Computed band gaps of selected crystals of space group I4/mmm that contain oxygen

Using FLEUR with LDA (VWN), the band gaps of 12 crystals of space group I4/mmm that contain oxygen were calculated, and they are listed in the following table. The crystal structures had been relaxed with r2SCAN before these calculations. The column for mean atomic mass follows from the formula of each crystal and does not depend on the calculations.

| crystal | mean atomic mass (u) | band gap (eV) |
|---|---|---|
| Ti2N2O | 28 | 0.53 |
| Ca4P2O | 34 | 1.14 |
| Nb2O5 | 38 | 0.97 |
| Sr2SiO4 | 38 | 4.04 |
| Cd2SiO4 | 45 | 0.63 |
| Zr2N2O | 45 | 1.51 |
| Ca4As2O | 47 | 1.10 |
| Sr2SnO4 | 51 | 2.73 |
| La2MgO4 | 52 | 2.33 |
| Sr2Ti2Sb2OF2 | 63 | 0.00 |
| SiPb2O4 | 72 | 1.10 |
| Ca4Bi2O | 85 | 0.77 |

Among these crystals, the band gap is largest for Sr2SiO4 (4.04 eV) and smallest for Sr2Ti2Sb2OF2 (0.00 eV). Comparing the mean atomic mass with the band gap across the table reveals no clear pattern. On average, the band gap is 2.26 eV for the 3 crystals that contain strontium and 1.12 eV for the rest.